Table of volume per atom and longitudinal speed of sound, crystals of space group Cmmm

Below, 12 crystals of space group Cmmm with their volume per atom and longitudinal speed of sound, each value calculated at the MACE-MPA-0 level in MACE.

| crystal | volume per atom (Å³) | longitudinal speed of sound (km/s) |
|---|---|---|
| SiGe2SnO8 | 9.94 | 8.106 |
| MnNi5 | 11.26 | 5.969 |
| Fe3Co2Ni | 11.68 | 6.063 |
| NaLaHf2O6 | 13.49 | 6.053 |
| ZrHfCo4Si4 | 13.53 | 6.534 |
| YCo4Ni | 13.86 | 5.514 |
| LaCo4Ni | 14.58 | 4.766 |
| TaCr | 15.00 | 5.303 |
| ScNi2Pt3 | 15.85 | 4.416 |
| NbW3 | 16.53 | 5.507 |
| LiZr2InNi | 18.66 | 3.831 |
| SrPd4Pt | 19.24 | 4.034 |

- Volume per atom and longitudinal speed of sound run against each other here: a larger volume per atom mostly comes with a lower longitudinal speed of sound.
- ZrHfCo4Si4 and MnNi5 do not fit the tendency. The volume per atom of ZrHfCo4Si4 is larger (13.53 Å³ against 11.26 Å³), while its longitudinal speed of sound is higher (6.534 km/s against 5.969 km/s).
- Of all entries, SrPd4Pt has the largest volume per atom, at 19.24 Å³. SiGe2SnO8 has the smallest, at 9.94 Å³.